This table contains calculated mean nearest-neighbour distance and in-plane Young's modulus for 20 sheets that contain selenium. Method: PBEsol. Program: unnamed code.

| crystal | mean nearest-neighbour distance (Å) | in-plane Young's modulus (N/m) |
|---|---|---|
| MoTeSe | 2.575 | 101 |
| W3Te5Se | 2.629 | 99 |
| Sc2In2Te2SeS3 | 2.620 | 81 |
| Zr2SeS3 | 2.563 | 72 |
| TiW2Te3Se3 | 2.592 | 70 |
| Sn3SeS5 | 2.582 | 68 |
| Ga6Te2Se3S | 2.442 | 68 |
| ZrHf2Se6 | 2.659 | 68 |
| HfTiSe4 | 2.571 | 68 |
| ZrSe2 | 2.674 | 64 |
| Al4In2TeSe3S2 | 2.428 | 62 |
| Ga2In2Te5Se | 2.650 | 54 |
| SnPbSe2 | 2.722 | 53 |
| Sn2Pb2Se3S | 2.690 | 52 |
| Sn2Pb2SeS3 | 2.627 | 51 |
| InSe | 2.640 | 50 |
| HfTeSe | 2.721 | 49 |
| ZrTeSe | 2.737 | 46 |
| Ge2SeS | 2.439 | 41 |
| HfPtTe2SeS | 2.566 | 39 |

A relation between mean nearest-neighbour distance and in-plane Young's modulus cannot be made out from these values. HfPtTe2SeS has the lowest in-plane Young's modulus in the table, at 39 N/m. The highest in-plane Young's modulus, 101 N/m, is found for MoTeSe. MoTeSe and Zr2SeS3 have nearly the same mean nearest-neighbour distance (2.575 Å and 2.563 Å), but their in-plane Young's modulus differs clearly: 101 N/m and 72 N/m.